Crystals that contain oxygen and their calculated density and volume per atom

For 6 crystals that contain oxygen, the following table gives the density and volume per atom as calculated with PBEsol+D3(BJ)+ATM in GPAW. The formula fixes the mean atomic mass, so this column does not depend on the calculations.

```
crystal,density (g/cm³),mean atomic mass (u),volume per atom (Å³)
SiO2 (rutile),4.23,20.03,7.9
TiO (Pm-3m),4.91,31.93,10.8
Ti2O (CdI2 type),5.31,37.24,11.7
CoO (rock salt),6.47,37.47,9.6
CdO2 (CdI2 type),7.02,48.14,11.4
PbZrO3 (cubic perovskite),8.27,69.28,13.9
```

The volume per atom is largest for PbZrO3, at 13.9 Å³, and smallest for SiO2, at 7.9 Å³. On the whole, the volume per atom rises with the density, with some exceptions.

An exception is CoO: its density of 6.47 g/cm³ is higher than that of TiO (4.91 g/cm³), while its volume per atom of 9.6 Å³ is smaller than that of TiO (10.8 Å³). The density of a crystal equals its mean atomic mass divided by its volume per atom. With mass in u and volume in Å³, multiplying this ratio by 1.6605 gives the density in g/cm³.